## Computed density and volume per atom across crystals of two elements

For 14 crystals of two elements, I calculated density and volume per atom with PBE in VASP, and the table collects them. Mean atomic mass in the table comes from the formula, not from the calculations.

```
crystal   structure  density (g/cm³)  mean atomic mass (u)  volume per atom (Å³)
Ta9Al            P1             15.3                 165.6                 18.01
PbSe           Imm2              5.8                 143.1                 41.08
PtGe        WC type             12.7                 133.9                 17.44
Hf2Br3         R-3c              8.5                 119.3                 23.28
MnSn3         Fm-3m              7.8                 102.8                 21.88
TaBr5            P1              3.4                  96.7                 47.07
SbAs2        P6/mmm              3.7                  90.5                 40.16
AlAs3          P6_3              4.9                  62.9                 21.21
Ti3Se          C2/m              3.7                  55.6                 25.28
Sn3C5          Cmmm              4.0                  52.0                 21.60
TaO5         P6/mmm              7.1                  43.5                 10.13
B2Se           Pmna              4.7                  33.5                 11.87
Mg3Mn    Cu3Au type              3.0                  32.0                 17.79
K2H          P6/mmm              1.1                  26.4                 40.96
```

Of all entries, Ta9Al shows the highest density, 15.3 g/cm³, and K2H the lowest, 1.1 g/cm³. Crystals with a higher mean atomic mass mostly have a higher density as well, though not in every case. Compare TaBr5 with TaO5: TaBr5 has the higher mean atomic mass, 96.7 u against 43.5 u, while its density of 3.4 g/cm³ is lower than the 7.1 g/cm³ of TaO5. Although its atoms are heavier, TaBr5 is less dense than TaO5, because they take up more room: 47.07 Å³ per atom against 10.13 Å³. Density is mean atomic mass over volume per atom, so the extra space outweighs the extra mass. SbAs2 and B2Se break the pattern as well. The mean atomic mass of SbAs2 is higher, at 90.5 u compared with 33.5 u, but its density (3.7 g/cm³) is lower than that of B2Se (4.7 g/cm³). More room per atom is the whole story here. SbAs2 has 40.16 Å³ per atom and B2Se only 11.87 Å³, so even with heavier atoms SbAs2 ends up less dense.